Below are 14 crystals of two elements. Their density and volume per atom come from calculations with LDA, run in the unnamed plane-wave code. Unlike the other columns, the mean atomic mass was not computed. It is simply read off from the formula.

```
crystal,structure,density (g/cm³),volume per atom (Å³),mean atomic mass (u)
VN2,I4/mcm,6.0,7.3,26.3
Al2O3,P-3m1,3.0,11.2,20.4
Cu3Sn,Fm-3m,9.6,13.4,77.3
YbH3,Fm-3m,9.6,7.6,44.0
Ta8N9,F-43m,14.9,10.3,92.6
TiPd3,Cu3Au type,10.8,14.1,91.8
SrCd,CsCl type,5.5,30.0,100.0
CuO,P4_2/mmc,6.4,10.3,39.8
PtBi,NiAs type,15.2,22.1,202.0
Al3Cu2,P-3m1,4.9,14.1,41.6
ScPd,CsCl type,7.5,16.9,75.7
InPd,CsCl type,11.1,16.6,110.6
NbRu,P4/mmm,10.6,15.2,97.0
HgPd,P4/mmm,15.5,16.4,153.5
```

Sorting the rows by mean atomic mass reveals a pattern. Crystals whose mean atomic mass is higher tend to have a volume per atom that is larger, though not in every case. Ta8N9 and Al3Cu2 go against this tendency. Ta8N9 has the higher mean atomic mass of the two (92.6 u and 41.6 u), but its volume per atom of 10.3 Å³ is smaller than that of Al3Cu2, which is 14.1 Å³. A further exception comes from YbH3 and Al2O3. Here YbH3 has a higher mean atomic mass of 44.0 u, while Al2O3 has 20.4 u. Even so, the volume per atom of YbH3 is smaller: 7.6 Å³ against 11.2 Å³.